### Maximum zone-centre phonon frequency without LO shift, formation energy and minimum optical phonon frequency for a set of crystals of three elements

This table holds calculated maximum zone-centre phonon frequency without LO shift, formation energy and minimum optical phonon frequency for 9 crystals of three elements. The method is PET-MAD-S 1.6, the program UPET.

| crystal | structure | max. phonon at Γ, no LO shift (cm⁻¹) | formation energy (eV/atom) | min. optical phonon at Γ (cm⁻¹) |
|---|---|---|---|---|
| W2MoN3 | R3 | 719.9 | −0.1926 | 80.21 |
| Ga2PN | P-4m2 | 512.4 | −0.3912 | 136.14 |
| ZrHf3N4 | Pm-3m | 501.2 | −1.9263 | 113.51 |
| In2CN | P4/mmm | 476.7 | 0.7565 | 123.30 |
| SrHfP6 | Cm | 456.4 | −0.5017 | 90.99 |
| MgAuP | P4/nmm | 364.2 | −0.3054 | −42.56 |
| NaAuS2 | I4_1/amd | 323.9 | −0.4673 | 76.07 |
| Zn2AlAg | F-43m | 213.2 | 0.0761 | 92.56 |
| ZnSnSe2 | P-4m2 | 174.9 | −0.3963 | 31.96 |

Here the minimum optical phonon frequency says little about the formation energy. The formation energy is highest for In2CN and lowest for ZrHf3N4, at 0.7565 eV/atom and −1.9263 eV/atom.

Negative entries in the table denote imaginary frequencies. Where one appears, the structure is not stable in this form.